## Calculated Poisson's ratio, density of states near the Fermi level and Fermi velocity for crystals that contain vanadium

We calculate the Poisson's ratio, density of states near the Fermi level and Fermi velocity of 9 crystals that contain vanadium with PBEsol, running VASP, and collect the results in this table.

| crystal | structure | Poisson's ratio | DOS within 0.2 eV of the Fermi level (states/eV per atom) | mean Fermi velocity (×10⁵ m/s) |
|---|---|---|---|---|
| VAu2 | Immm | 0.370 | 1.095 | 2.229 |
| V2CrFe | P4/mmm | 0.325 | 0.637 | 2.429 |
| V2Sn | I4/mmm | 0.284 | 0.674 | 3.270 |
| V2In | I4/mmm | 0.244 | 0.710 | 3.443 |
| VPd | P4/mmm | 0.292 | 0.926 | 3.854 |
| VPd2 | Immm | 0.319 | 0.827 | 4.016 |
| VPt | P4/mmm | 0.256 | 0.679 | 4.670 |
| NbV2W | Heusler | 0.411 | 1.268 | 4.688 |
| VRh3 | Cu3Au type | 0.243 | 0.590 | 4.849 |

The data show a tendency for the density of states near the Fermi level to follow the Poisson's ratio, so crystals with a higher Poisson's ratio mostly show a higher density of states near the Fermi level. Compare V2CrFe with V2In: V2CrFe has a higher Poisson's ratio (0.325 against 0.244), and still its density of states near the Fermi level is lower (0.637 states/eV per atom against 0.710 states/eV per atom). VRh3 shows the lowest Poisson's ratio (0.243), while NbV2W shows the highest (0.411).